Using VASP with rSCAN, the effective electron mass and band gap were computed for 14 crystals that contain titanium. The table below summarises the results. Relaxation of the crystal structures had been carried out beforehand with PBE.

```
crystal              structure  electron mass (mₑ)  band gap (eV)
BaSr2Ti2SnO9              P3m1                 1.3           2.78
ZrTiSn2O6                 Amm2                 0.3           1.85
ZrTiS4                   P-4m2                 0.2           0.49
ZrTi3O8                  P-4m2                 0.7           2.41
ZrHf2TiO8                 Pmm2                 1.4           2.66
TiO2                    P3_121                 1.2           3.77
LaTi2TaO8                I-4m2                 1.1           2.91
HfTiO4                   I-4m2                 0.9           2.54
SrTiO3        cubic perovskite                 0.6           2.15
Mg2ZrTiO6               P4/mmm                 0.3           1.70
TiSiO4                  P6_3mc                 3.1           4.39
Ba3HfTi2O9                Amm2                 0.9           2.63
Ba3HfTi2O9              P4/mmm                 0.7           2.08
Mg2ZrTiO6                 Amm2                 0.5           3.52
```

Of the crystals in the table, TiSiO4 had the largest effective electron mass, at 3.1 mₑ, and ZrTiS4 the smallest, at 0.2 mₑ. The band gap and the effective electron mass generally rose together: a larger band gap mostly went with a larger effective electron mass. This tendency did not hold for Mg2ZrTiO6 (Amm2) and HfTiO4. Although Mg2ZrTiO6 (Amm2) had the larger band gap (3.52 eV against 2.54 eV), its effective electron mass of 0.5 mₑ was smaller than the 0.9 mₑ of HfTiO4.